## Calculated density and volume per atom for crystals that contain cadmium

The following 10 crystals that contain cadmium were calculated with BLYP in SIESTA. The table gives their density and volume per atom. No calculation is needed for the mean atomic mass, which is fixed by the formula.

```
crystal         structure  density (g/cm³)  volume per atom (Å³)  mean atomic mass (u)
Ca2Mg2CdCuS6         P31m             2.94                23.420                    41
CaMgCdS3            P-62m             3.09                24.481                    45
CdF2             fluorite             5.84                14.252                    50
CdO              P4_2/mnm             5.89                18.109                    64
CdS             rock salt             5.47                21.943                    72
CdSe          zinc blende             5.17                30.707                    96
Cd4TeSe3            P-43m             5.22                32.386                   102
Cd2TeSe             P-4m2             5.25                34.132                   108
Cd4Te3Se            P-43m             5.27                35.898                   114
CdTe          zinc blende             5.28                37.740                   120
```

There is a positive tendency: where the mean atomic mass is higher, the volume per atom is usually larger. The tendency does not hold for CdF2 and Ca2Mg2CdCuS6. Although CdF2 has a higher mean atomic mass (50 u against 41 u), its volume per atom is smaller (14.252 Å³ against 23.420 Å³).

The largest and smallest values of volume per atom are found for CdTe (37.740 Å³) and CdF2 (14.252 Å³) respectively. Averaged over the 4 crystals that contain tellurium, the volume per atom is 35.039 Å³. For the rest of the table the mean is 22.152 Å³.